# A table of elemental crystals with their Fermi velocity and density of states near the Fermi level

Here we collect 12 elemental crystals together with their Fermi velocity and density of states near the Fermi level. Every value was calculated with LDA, using Elk 10.4.9. We did not relax the structures with the same method: that step had already been done with PBE.

<table>
<tr><th>crystal</th><th>mean Fermi velocity (×10⁵ m/s)</th><th>DOS within 0.2 eV of the Fermi level (states/eV per atom)</th></tr>
<tr><td>Ti (hcp)</td><td>2.43</td><td>1.1</td></tr>
<tr><td>Mn (bcc)</td><td>2.73</td><td>2.2</td></tr>
<tr><td>Zr (hcp)</td><td>2.83</td><td>1.1</td></tr>
<tr><td>Ti (bcc)</td><td>2.99</td><td>2.3</td></tr>
<tr><td>Ru (bcc)</td><td>3.64</td><td>2.0</td></tr>
<tr><td>Rb (I4_1/amd)</td><td>6.30</td><td>0.9</td></tr>
<tr><td>Li (fcc)</td><td>7.78</td><td>0.5</td></tr>
<tr><td>K (fcc)</td><td>7.96</td><td>0.8</td></tr>
<tr><td>Au (fcc)</td><td>13.01</td><td>0.3</td></tr>
<tr><td>Sb (fcc)</td><td>13.21</td><td>0.7</td></tr>
<tr><td>Ag (fcc)</td><td>13.87</td><td>0.3</td></tr>
<tr><td>Al (hcp)</td><td>15.30</td><td>0.4</td></tr>
</table>

The Fermi velocity and the density of states near the Fermi level tend to move in opposite directions: crystals with a higher Fermi velocity usually have a lower density of states near the Fermi level. Ti (bcc) and Ti (hcp) go against this. Although Ti (bcc) has the higher Fermi velocity of the two (2.99 ×10⁵ m/s and 2.43 ×10⁵ m/s), its density of states near the Fermi level of 2.3 states/eV per atom is higher than the 1.1 states/eV per atom of Ti (hcp).